The following table gathers 8 films that contain arsenic. For each of them, the density of states near the Fermi level and surface energy were obtained by calculation with PBEsol in GPAW 26.7.0.

```json
[
  {"crystal": "SrPd2As2(100)", "crystal structure": "P4/nmm", "film": "8.8 Å", "DOS within 0.2 eV of the Fermi level (states/eV per atom)": 0.51, "surface energy (J/m²)": 0.869},
  {"crystal": "Hf2AsP(11-20)", "crystal structure": "P6_3/mmc", "film": "7.4 Å", "DOS within 0.2 eV of the Fermi level (states/eV per atom)": 0.55, "surface energy (J/m²)": 1.892},
  {"crystal": "Al2GaAs3(001)", "crystal structure": "Immm", "film": "5.6 Å", "DOS within 0.2 eV of the Fermi level (states/eV per atom)": 0.63, "surface energy (J/m²)": 1.074},
  {"crystal": "TaGaAs(001)", "crystal structure": "C2", "film": "11.3 Å", "DOS within 0.2 eV of the Fermi level (states/eV per atom)": 0.52, "surface energy (J/m²)": 1.764},
  {"crystal": "Mo2AsP(100)", "crystal structure": "Pmn2_1", "film": "6.5 Å", "DOS within 0.2 eV of the Fermi level (states/eV per atom)": 0.78, "surface energy (J/m²)": 2.057},
  {"crystal": "ZrRuAs(10-10)", "crystal structure": "P-62m", "film": "5.7 Å", "DOS within 0.2 eV of the Fermi level (states/eV per atom)": 0.76, "surface energy (J/m²)": 2.319},
  {"crystal": "RuAs(001)", "crystal structure": "Pnma", "film": "6.3 Å", "DOS within 0.2 eV of the Fermi level (states/eV per atom)": 0.73, "surface energy (J/m²)": 1.671},
  {"crystal": "MoAs(001)", "crystal structure": "Pnma", "film": "12.8 Å", "DOS within 0.2 eV of the Fermi level (states/eV per atom)": 0.76, "surface energy (J/m²)": 2.061}
]
```

- Crystals with a higher surface energy tend to have a higher density of states near the Fermi level as well, though the rule is not without exceptions.
- Hf2AsP(11-20) is an exception: its surface energy is higher than that of RuAs(001) (1.892 J/m² against 1.671 J/m²), yet its density of states near the Fermi level is lower, 0.55 states/eV per atom against 0.73 states/eV per atom.
- The comparison of TaGaAs(001) with Al2GaAs3(001) likewise runs against the trend. The surface energy of TaGaAs(001) is higher (1.764 J/m² versus 1.074 J/m²), but its density of states near the Fermi level of 0.52 states/eV per atom is lower than the 0.63 states/eV per atom of Al2GaAs3(001).
- Of all the crystals in the table, Mo2AsP(100) has the highest density of states near the Fermi level, 0.78 states/eV per atom, and SrPd2As2(100) the lowest, 0.51 states/eV per atom.